This entry collects the net spin moment per atom and density of 10 crystals of space group R-3m. The values are results of PBE calculations performed with Quantum ESPRESSO.

```
crystal	net moment per atom (μB)	density (g/cm³)
MnMo3	0.00	9.69
HfCrC2	0.39	9.98
FeCo2Ni	1.63	8.69
KTiS2	0.24	2.98
MnCdSe2	0.00	6.20
Li3FeNi3O8	0.20	4.61
Co2NiCu	1.01	8.95
CrMoN2	0.70	7.64
LiCo7O8	0.20	6.18
CoRu	0.00	10.62
```

At the upper end of the range in density stands CoRu, with 10.62 g/cm³. At the lower end stands KTiS2, with 2.98 g/cm³. For the crystals listed, knowledge of the net spin moment per atom gives little indication of the density. Volumes calculated with PBE are generally a little larger than measured values, so the resulting densities are slightly too low.